The refractive indices at 589 nm with excitons shown here for 11 crystals that contain scandium come from G0W0+BSE calculations run in VASP 6.6.1. All calculations start from structures relaxed with HSE06. No calculation is involved in the mean atomic mass, which is taken from the formula.

| crystal | refractive index at 589 nm, with excitons | mean atomic mass (u) |
|---|---|---|
| ScBN2 (R3m) | 2.77 | 20.9 |
| Sc3In3WO12 (R3) | 2.28 | 45.0 |
| Ba2ScTaO6 (Fm-3m) | 2.26 | 59.7 |
| Sc3Ga3WO12 (R3) | 2.25 | 37.9 |
| BaCaScTaO6 (F-43m) | 2.21 | 49.9 |
| La2ScGaO6 (C2/m) | 2.20 | 48.8 |
| La2ScAlO6 (C2/m) | 2.19 | 44.6 |
| Ca2ScTaO6 (Fm-3m) | 2.18 | 40.2 |
| Sc3Al3WO12 (R3) | 2.16 | 31.1 |
| BaSrScBiO6 (R3) | 2.15 | 57.5 |
| BaSrScSbO6 (R3) | 1.99 | 48.8 |

Mean atomic mass shows no clear dependence on refractive index at 589 nm with excitons here. With almost equal refractive index at 589 nm with excitons (2.26 for Ba2ScTaO6, 2.25 for Sc3Ga3WO12), the two still differ clearly in mean atomic mass: 59.7 u and 37.9 u.

The series Sc3Al3WO12 2.16, Sc3Ga3WO12 2.25, Sc3In3WO12 2.28 changes one element down a group, and each step raises the refractive index at 589 nm with excitons. The highest refractive index at 589 nm with excitons in the table belongs to ScBN2 (2.77), the lowest to BaSrScSbO6 (1.99).